The table lists the volume per atom, density and density of states near the Fermi level of 13 crystals that contain titanium, as calculated with PBEsol in GPAW 26.7.0.

| crystal | structure | volume per atom (Å³) | density (g/cm³) | DOS within 0.2 eV of the Fermi level (states/eV per atom) |
|---|---|---|---|---|
| Hf3TiN2 | Amm2 | 14.40 | 11.75 | 0.435 |
| TiCo6AgC2 | P4/mmm | 10.46 | 8.47 | 0.773 |
| TiNbGe4 | F222 | 15.69 | 7.61 | 0.331 |
| TiAlNi4 | F-43m | 11.88 | 7.21 | 0.862 |
| TiAlCuAg | P4mm | 14.77 | 6.92 | 0.722 |
| Ti3Zn5 | P4/mmm | 14.51 | 6.73 | 0.799 |
| Ti3TaSi3Ge | Pmm2 | 14.88 | 6.71 | 0.605 |
| LaTi2SbO6 | Cm | 12.31 | 6.10 | 0.129 |
| Ti5C2N3 | C2/m | 9.56 | 5.30 | 0.338 |
| Ti2ZnCuSi4 | P-4m2 | 13.62 | 5.14 | 0.202 |
| ZrTi3Si4 | Pmm2 | 15.22 | 4.73 | 0.496 |
| TiAl6Mo | Cmmm | 15.12 | 4.20 | 0.260 |
| TiAl | Pmmm | 16.32 | 3.81 | 0.959 |

No clear relation between the density of states near the Fermi level and the density is seen in this table. Crystals that contain aluminium, 4 in number, have a mean density of states near the Fermi level of 0.701 states/eV per atom. For the others the mean is 0.456 states/eV per atom.